## Defect formation energy, maximum shift of a host atom and density of states near the Fermi level of point defects in crystals that contain vanadium

For 13 point defects in crystals that contain vanadium we have calculated the defect formation energy, maximum shift of a host atom and density of states near the Fermi level with PBE, and the runs were done in the unnamed plane-wave code. The results are tabulated below.

```
crystal    crystal structure                                              defect  defect formation energy (eV)  max. shift of a host atom (Å)  DOS within 0.4 eV of the Fermi level (states/eV per atom)
VW2N3                   Amm2           N vacancy (next to 6 W), cell of 29 atoms                           0.0                           0.04                                                       0.41
V5Si3               P6_3/mcm          V vacancy (15-fold site), cell of 31 atoms                           2.4                           0.24                                                       0.81
V2CoNiSi2              P-4m2                 Si-on-Ni antisite, cell of 24 atoms                           2.2                           0.05                                                       0.77
Ti2VWO8                 Cmm2           O vacancy (site 1 of 4), cell of 23 atoms                           4.8                           0.40                                                       0.43
TaV4Cr                 F-43m                    H interstitial, cell of 25 atoms                          -0.4                           0.11                                                       0.68
VMoN2               P6_3/mmc                  V-on-Mo antisite, cell of 32 atoms                          -1.2                           0.03                                                       0.31
VSi3C4                  P3m1          Si vacancy (site 2 of 3), cell of 31 atoms                           5.8                           0.23                                                       0.31
V2O3                    R-3c                    V interstitial, cell of 41 atoms                           0.8                           0.34                                                       0.75
Nb2V2CN3                  Cm  N vacancy (next to 2 Nb and 4 V), cell of 31 atoms                           1.2                           0.13                                                       0.51
TiV3O8                    Cm          V vacancy (11-fold site), cell of 35 atoms                           4.7                           0.35                                                       0.28
TiVSi2                  Pmmm                  Ti-on-V antisite, cell of 32 atoms                          -0.4                           0.05                                                       0.69
VSi2                  P6_422                        Si vacancy, cell of 26 atoms                           2.3                           0.16                                                       0.51
NbVO4                   Pmma                         V vacancy, cell of 23 atoms                           1.5                           0.39                                                       0.18
```

The density of states near the Fermi level is highest for the V vacancy in V5Si3 (0.81 states/eV per atom) and lowest for the V vacancy in NbVO4 (0.18 states/eV per atom). As far as this table goes, knowing the density of states near the Fermi level of a crystal tells one little about its maximum shift of a host atom.